Calculations with PBE in CP2K 2026.2 provided the mean nearest-neighbour distances for the 12 crystals that contain nitrogen in the following table. The mean atomic mass is not a result of the calculations but follows directly from the formula.

| crystal | mean nearest-neighbour distance (Å) | mean atomic mass (u) |
|---|---|---|
| Zr4Al2CN (P-3m1) | 2.46 | 55.61 |
| Hf2SN (P4/mmm) | 2.42 | 100.76 |
| YIn3N4 (R-3m) | 2.39 | 61.17 |
| RbNbN2 (R-3m) | 2.34 | 51.60 |
| Ga4AsP2N (R3m) | 2.26 | 53.72 |
| ZrTaCN (P3m1) | 2.24 | 74.55 |
| ZrNb4C2N3 (R3m) | 2.23 | 52.89 |
| TaNbN2 (Imm2) | 2.22 | 75.47 |
| InAlN2 (P-6m2) | 2.07 | 42.45 |
| Al2AsN (Pmn2_1) | 2.04 | 35.72 |
| MgTiAl2N4 (P-6m2) | 1.95 | 22.77 |
| AlB5N6 (P3m1) | 1.58 | 13.76 |

The mean nearest-neighbour distance ranges from 1.58 Å for AlB5N6 to 2.46 Å for Zr4Al2CN. There is a tendency for the mean atomic mass to be higher where the mean nearest-neighbour distance is larger. This does not hold for RbNbN2 and TaNbN2. The mean nearest-neighbour distance of RbNbN2 is larger (2.34 Å against 2.22 Å), while its mean atomic mass is lower (51.60 u against 75.47 u).

A calculated result does not mean that a crystal can be made. Some entries here exist only on paper.